The ionisation energy, minimum direct gap, mean nearest-neighbour distance and surface energy of films with (110) faces

In this section we turn to 12 films with (110) faces, whose ionisation energy, minimum direct gap, mean nearest-neighbour distance and surface energy were calculated with PBE using GPAW and are set out in the table below.

```
crystal,crystal structure,film,ionisation energy (eV),minimum direct gap (eV),mean nearest-neighbour distance (Å),surface energy (J/m²)
HfC(110),zinc blende,7.1 Å,3.3,0.349,2.118,1.967
TiC(110),zinc blende,11.7 Å,3.5,0.353,2.010,1.883
GaAs(110),zinc blende,10.2 Å,4.9,0.931,2.482,0.574
CdSe(110),zinc blende,10.9 Å,5.7,1.208,2.635,0.275
SrS(110),rock salt,6.4 Å,3.8,1.345,2.971,0.879
AgGaS2(110),I-42d,8.2 Å,6.0,1.656,2.333,0.343
AlP(110),zinc blende,11.7 Å,5.7,1.691,2.359,0.897
LiInTe2(110),I-42d,4.6 Å,5.6,1.762,2.830,0.193
NaS2(110),I-42d,10.3 Å,5.4,1.812,2.326,0.231
Cs2CaZnBr6(110),Fm-3m,15.7 Å,6.4,2.657,2.839,0.187
LiCl(110),rock salt,7.2 Å,6.9,5.162,2.378,0.273
SiO2(110),C222_1,4.4 Å,8.3,5.367,1.648,0.513
```

The minimum direct gaps range from 0.349 eV for HfC(110) up to 5.367 eV for SiO2(110). A tendency can be seen between the two properties, in that a larger minimum direct gap usually comes with a higher ionisation energy. The tendency does not hold everywhere. Compared with AgGaS2(110), NaS2(110) has the larger minimum direct gap (1.812 eV against 1.656 eV) but an ionisation energy that is lower, 5.4 eV against 6.0 eV.